For 13 point defects in crystals that contain sulfur, the density of states near the Fermi level and distance to the site's neighbours were calculated with PBEsol, using VASP, and the results are collected in the following table.

```
crystal	crystal structure	defect	DOS within 0.4 eV of the Fermi level (states/eV per atom)	mean distance to neighbours (Å)
Mg6SeSO4	P-3m1	P-doped, cell of 48 atoms	0.083	2.4630
HfTeS2	–	12.5% Cl, sheet	0.148	2.5937
TaSnS4	–	Bi-doped, sheet, cell of 36 atoms	0.253	2.7561
PtTeS	P3m1	Bi-doped, cell of 27 atoms	0.262	2.7367
CoSbS	Pmn2_1	Bi-doped, cell of 24 atoms	0.294	2.5551
ZrSnSe2S2	–	25% Al, sheet	0.322	2.5256
NaCu4S4	P-3m1	6.25% Cl	0.359	2.4984
LuS	rock salt	Zr-doped, cell of 32 atoms	0.394	2.6495
TaS2	–	P-doped, sheet, cell of 36 atoms	0.434	2.4582
Co2NiS4	spinel	6.25% P	0.538	2.2110
Ni3S4	Fd-3m	Cr-doped, cell of 28 atoms	0.613	2.1114
NiS	NiAs type	16.7% Cu	0.676	2.4414
NiS2	Pa-3	P-doped, cell of 24 atoms	0.686	2.2481
```

The highest density of states near the Fermi level is found for P-doped NiS2 and the lowest for P-doped Mg6SeSO4. As the distance to the site's neighbours increases, the density of states near the Fermi level mostly decreases.

Zr-doped LuS and P-doped Mg6SeSO4 form an exception: with distance to the site's neighbours values of 2.6495 Å and 2.4630 Å, the density of states near the Fermi level of Zr-doped LuS (0.394 states/eV per atom) is higher than that of P-doped Mg6SeSO4 (0.083 states/eV per atom). Averaged over the 4 crystals that contain nickel, the density of states near the Fermi level is 0.628 states/eV per atom. For the remaining crystals the mean is 0.283 states/eV per atom.